Using GPAW, I obtained the band gaps of 12 crystals that contain selenium at the GLLB-SC level. These calculated values are listed in the table. For the geometries, I used structures relaxed beforehand with a different method, LDA. Unlike the other columns, the mean atomic mass is not a result of the calculations but is fixed by the formula.

```
crystal      structure  mean atomic mass (u)  band gap (eV)
K2Se          P6_3/mmc                 52.39          4.807
Ag2Se            Pn-3m                 98.24          2.946
TlBiTeSe           R3m                154.98          0.476
Cd2SeS            P3m1                 83.96          1.734
Sn4Se3S5           R3m                 72.67          1.228
Y4Te4SeS          Imm2                 97.71          1.708
ZrHfSe4           Pmmn                 97.60          0.879
CuBiSeO         P4/nmm                 91.87          1.607
MgZnSe2         P6_3mc                 61.91          3.096
Bi2Sb2Te5Se         P1                137.85          0.354
MgHgSe2            R3m                 95.71          1.068
K2PtSeS           Pmmm                 76.86          2.081
```

The mean atomic mass and the band gap broadly run against each other in this table. A higher mean atomic mass usually comes with a smaller band gap. This does not hold for Ag2Se and Sn4Se3S5. Although Ag2Se has the higher mean atomic mass (98.24 u against 72.67 u), its band gap (2.946 eV) is larger than that of Sn4Se3S5 (1.228 eV). The calculated band gap is smallest for Bi2Sb2Te5Se, with 0.354 eV, and largest for K2Se, with 4.807 eV. Of the crystals in the table, 3 contain bismuth. Their band gap averages 0.812 eV, against 2.172 eV for all others. I find a clear difference in band gap between Ag2Se and ZrHfSe4, 2.946 eV against 0.879 eV, even though their mean atomic masses are close at 98.24 u and 97.60 u.